For 7 crystals of space group C2/m, mean nearest-neighbour distance, density and minimum direct gap were calculated with r2SCAN, using the unnamed plane-wave code. The results are collected below. The mean atomic mass is not a calculated result. It follows from the chemical formula.

```
crystal    mean nearest-neighbour distance (Å)  density (g/cm³)  minimum direct gap (eV)  mean atomic mass (u)
AgNbO3                                   1.990              5.1                      1.8                 49.75
Sr4VAlO8                                 2.074              5.1                      1.5                 39.74
Sc3In2N5                                 2.246              6.1                      1.9                 43.45
Sr4TaAlO8                                2.106              6.0                      3.6                 49.03
Sr4NbAlO8                                2.106              5.2                      3.0                 42.74
Cs2CuAgO2                                2.252              4.6                      1.5                 78.21
Ce3HfO8                                  2.256              7.9                      2.2                 60.57
```

Most crystals with a larger minimum direct gap also have a higher density, with some exceptions. Compare Sr4TaAlO8 and Ce3HfO8. With 3.6 eV, the minimum direct gap of Sr4TaAlO8 is larger than the 2.2 eV of Ce3HfO8, yet its density, 6.0 g/cm³, is lower than 7.9 g/cm³. Crystals that contain strontium, 3 in number, average 2.7 eV in minimum direct gap, compared with 1.9 eV for the rest. Down the group, the minimum direct gap increases steadily: Sr4VAlO8 1.5 eV, Sr4NbAlO8 3.0 eV, Sr4TaAlO8 3.6 eV.